**Crystals of two elements: calculated minimum direct gap, maximum zone-centre phonon frequency without LO shift and mean nearest-neighbour distance**

Listed below are the calculated minimum direct gap, maximum zone-centre phonon frequency without LO shift and mean nearest-neighbour distance of 10 crystals of two elements. All values come from WC calculations carried out in SIESTA.

| crystal | minimum direct gap (eV) | max. phonon at Γ, no LO shift (cm⁻¹) | mean nearest-neighbour distance (Å) |
|---|---|---|---|
| Na3Sb (P6_3/mmc) | 0.45 | 204.76 | 3.1178 |
| GeTe (R3m) | 0.57 | 122.89 | 2.8645 |
| MgTe (P6_3mc) | 2.43 | 289.39 | 2.8050 |
| InSe (Pnnm) | 1.08 | 224.44 | 2.6777 |
| PtS (P4_2/mmc) | 0.23 | 482.84 | 2.3176 |
| Cu2S (Pn-3m) | 1.51 | 457.55 | 2.1206 |
| ZnO (wurtzite) | 0.90 | 546.89 | 1.9752 |
| SiC (P3m1) | 2.82 | 928.51 | 1.8951 |
| WO3 (P4/nmm) | 0.42 | 1041.51 | 1.8386 |
| Li2O (Pn-3m) | 3.09 | 745.01 | 1.8053 |

The highest maximum zone-centre phonon frequency without LO shift in the table belongs to WO3, at 1041.51 cm⁻¹, and the lowest to GeTe, at 122.89 cm⁻¹. On the whole, a higher maximum zone-centre phonon frequency without LO shift goes together with a smaller mean nearest-neighbour distance in this table. One exception concerns Na3Sb and GeTe. The maximum zone-centre phonon frequency without LO shift is higher for Na3Sb (204.76 cm⁻¹) than for GeTe (122.89 cm⁻¹), while the mean nearest-neighbour distance of Na3Sb, at 3.1178 Å, is larger than that of GeTe, at 2.8645 Å. The mean maximum zone-centre phonon frequency without LO shift is 777.80 cm⁻¹ for the 3 crystals that contain oxygen and 387.20 cm⁻¹ for the others.